## Properties of films that contain cadmium: band gap, ionisation energy and electron affinity

This table collects calculated band gap, ionisation energy and electron affinity for 7 films that contain cadmium. All values come from PBEsol calculations carried out in PySCF. Structural relaxation had been carried out earlier with PBE.

| crystal | crystal structure | film | band gap (eV) | ionisation energy (eV) | electron affinity (eV) |
|---|---|---|---|---|---|
| CdS(110) | zinc blende | 8.4 Å | 1.613 | 6.06 | 4.4 |
| Cd2SeS(11-20) | R3m | 4.3 Å | 2.071 | 5.90 | 3.8 |
| In2CdSe4(101) | I-42m | 5.3 Å | 1.256 | 5.88 | 4.6 |
| CdSe(110) | zinc blende | 13.2 Å | 1.042 | 5.75 | 4.7 |
| CdHgS2(11-20) | R3m | 6.3 Å | 1.295 | 5.70 | 4.4 |
| CdTe(10-10) | wurtzite | 12.1 Å | 1.204 | 5.30 | 4.1 |
| Cd3Te2Se(010) | Imm2 | 13.8 Å | 1.024 | 5.28 | 4.3 |

Crystals with a higher ionisation energy tend to have a larger band gap as well, although the relation is not strict. Compared with Cd2SeS(11-20), CdS(110) has the higher ionisation energy (6.06 eV against 5.90 eV) and yet the smaller band gap (1.613 eV against 2.071 eV). At one end of the range stands CdS(110), with an ionisation energy of 6.06 eV. At the other stands Cd3Te2Se(010), with 5.28 eV.